Calculated quantities: electron affinity, ionisation energy and band gap. Set: 12 films that contain aluminium. Method: LDA. Program: SIESTA. Structural relaxation was performed separately, with PBE.

| crystal | crystal structure | film | electron affinity (eV) | ionisation energy (eV) | band gap (eV) |
|---|---|---|---|---|---|
| MgAl2N2(11-20) | R-3m | 9.1 Å | 3.30 | 4.127 | 0.82 |
| AlIn2Sb3(100) | I-4m2 | 6.9 Å | 4.57 | 4.763 | 0.19 |
| AlIn2SbAs2(100) | Imm2 | 6.5 Å | 4.68 | 5.010 | 0.33 |
| Al3GaSb4(11-20) | R3m | 4.4 Å | 3.71 | 5.116 | 1.40 |
| Al4GaSb5(11-20) | R3m | 4.4 Å | 3.71 | 5.128 | 1.41 |
| AlGa2In2As5(11-20) | R3m | 8.4 Å | 4.12 | 5.198 | 1.07 |
| Al2InP2N(11-20) | P3m1 | 5.6 Å | 4.63 | 5.207 | 0.57 |
| Al2SbP(010) | Cm | 10.4 Å | 4.54 | 5.247 | 0.71 |
| AlIn2N3(100) | Cmc2_1 | 15.4 Å | 4.58 | 5.398 | 0.82 |
| AlGaIn2N4(11-20) | P3m1 | 5.1 Å | 4.88 | 5.426 | 0.54 |
| Al2InN3(11-20) | P3m1 | 9.8 Å | 4.26 | 5.453 | 1.19 |
| AlBN2(11-20) | R3m | 5.7 Å | 2.94 | 5.609 | 2.67 |

The largest electron affinity in the table belongs to AlGaIn2N4(11-20) (4.88 eV), the smallest to AlBN2(11-20) (2.94 eV). Crystals with a larger band gap mostly have a smaller electron affinity. Al2InN3(11-20) and MgAl2N2(11-20) deviate from this tendency. Al2InN3(11-20) has the larger band gap of the two (1.19 eV against 0.82 eV), yet its electron affinity is larger than that of MgAl2N2(11-20) (4.26 eV against 3.30 eV). Of the crystals in the table, 7 contain indium. Their mean electron affinity is 4.53 eV, compared with 3.64 eV for the others.